## Crystals of space group R3m and their effective electron mass, effective hole mass and band gap

The effective electron mass, effective hole mass and band gap given here for 6 crystals of space group R3m are calculated values, obtained with r2SCAN+rVV10 in VASP. Before the present calculations, all structures had been relaxed using PBE. The mean atomic mass is not a result of the calculations but follows from the chemical formula.

<table>
<tr><th>crystal</th><th>electron mass (mₑ)</th><th>mean atomic mass (u)</th><th>hole mass (mₑ)</th><th>band gap (eV)</th></tr>
<tr><td>Zr2Rh2BiSb</td><td>1.580</td><td>119.83</td><td>0.371</td><td>1.2</td></tr>
<tr><td>AlGa3InAs5</td><td>0.036</td><td>72.56</td><td>0.111</td><td>0.4</td></tr>
<tr><td>AlGa4As5</td><td>0.048</td><td>68.05</td><td>0.115</td><td>0.8</td></tr>
<tr><td>AlGa3InP5</td><td>0.165</td><td>50.58</td><td>0.296</td><td>1.5</td></tr>
<tr><td>AlGa3P4</td><td>0.406</td><td>45.01</td><td>0.277</td><td>1.8</td></tr>
<tr><td>AlGa3InN5</td><td>0.154</td><td>42.10</td><td>0.578</td><td>1.1</td></tr>
</table>

A general tendency is observed for the effective electron mass and the band gap to rise together. One departure is seen for Zr2Rh2BiSb, whose effective electron mass of 1.580 mₑ is larger than the 0.165 mₑ of AlGa3InP5, while its band gap of 1.2 eV is smaller than the 1.5 eV of AlGa3InP5. No steady trend in the band gap is seen along the series AlGa3InN5 1.1 eV, AlGa3InP5 1.5 eV, AlGa3InAs5 0.4 eV, in which a single element moves down its group. Among the crystals listed, AlGa3P4 has the largest band gap, at 1.8 eV, and AlGa3InAs5 the smallest, at 0.4 eV.

It cannot be concluded from these calculations that all of the crystals can be made. Some exist only on paper.